For 12 crystals of three elements, the density of states near the Fermi level and density were calculated with HSE06 using the unnamed plane-wave code. The results are given below.

```
crystal  structure  DOS within 0.2 eV of the Fermi level (states/eV per atom)  density (g/cm³)
SrCu2O3       Cmmm                                                       0.22              5.5
Hf4C3O        R-3m                                                       0.23             12.8
Hf3TiN4       Pmmm                                                       0.27             12.0
Nb6CN2       P-31m                                                       0.27              8.2
NbW4Mo        C2/m                                                       0.30             16.0
InNi6Sn      P-6m2                                                       0.38              9.7
Al2PtIr    Heusler                                                       0.50             13.2
ZrV2C         Cmcm                                                       0.51              6.7
Fe2RuSn      F-43m                                                       0.55              9.5
VCrNi8        P4/m                                                       0.57              9.0
TiCu4Ru      F-43m                                                       0.67              8.8
TiTa2W     Heusler                                                       1.14             14.5
```

TiTa2W shows the highest density of states near the Fermi level, 1.14 states/eV per atom, while SrCu2O3 shows the lowest density of states near the Fermi level, 0.22 states/eV per atom. The density of states near the Fermi level and the density show no clear relation in this table. The mean density of states near the Fermi level is 0.69 states/eV per atom among the 3 crystals that contain titanium and 0.39 states/eV per atom among the others.